The density of states near the Fermi level and Fermi velocity of crystals that contain arsenic

For 15 crystals that contain arsenic, the density of states near the Fermi level and Fermi velocity come from calculations with LDA (VWN) in FLEUR. The table collects them. Before these calculations, the structures had been relaxed with PBEsol. The formula alone gives the mean atomic mass. No calculation was needed for it.

```
crystal   structure  mean atomic mass (u)  DOS within 0.2 eV of the Fermi level (states/eV per atom)  mean Fermi velocity (×10⁵ m/s)
DyAs      rock salt                 118.7                                                      7.531                           0.246
NiAgAsCl        R3m                  69.2                                                      0.653                           2.894
CrAs      NiAs type                  63.5                                                      0.714                           3.117
MnAs      NiAs type                  64.9                                                      0.835                           3.168
FeAs      NiAs type                  65.4                                                      0.936                           3.220
MoAs         I4_1md                  85.4                                                      0.709                           3.442
WAs          I4_1md                 129.4                                                      0.635                           4.053
CoAs      NiAs type                  66.9                                                      0.634                           4.810
WAs2         I4/mmm                 111.2                                                      0.651                           5.684
RhAs      NiAs type                  88.9                                                      0.587                           5.891
GaSbAs2         R3m                  85.3                                                      0.217                           6.917
AlAs      rock salt                  51.0                                                      0.406                           7.399
InAs      NiAs type                  94.9                                                      0.405                           7.780
InAs      rock salt                  94.9                                                      0.570                           8.599
SnAs           I4mm                  96.8                                                      0.273                          13.125
```

Crystals with a higher Fermi velocity mostly have a lower density of states near the Fermi level. Compare FeAs with NiAgAsCl. The Fermi velocity is 3.220 ×10⁵ m/s for FeAs and 2.894 ×10⁵ m/s for NiAgAsCl. The density of states near the Fermi level is 0.936 states/eV per atom for FeAs and 0.653 states/eV per atom for NiAgAsCl, so it is higher for the crystal with the higher Fermi velocity. DyAs has the highest density of states near the Fermi level in the table, 7.531 states/eV per atom. GaSbAs2 has the lowest, 0.217 states/eV per atom.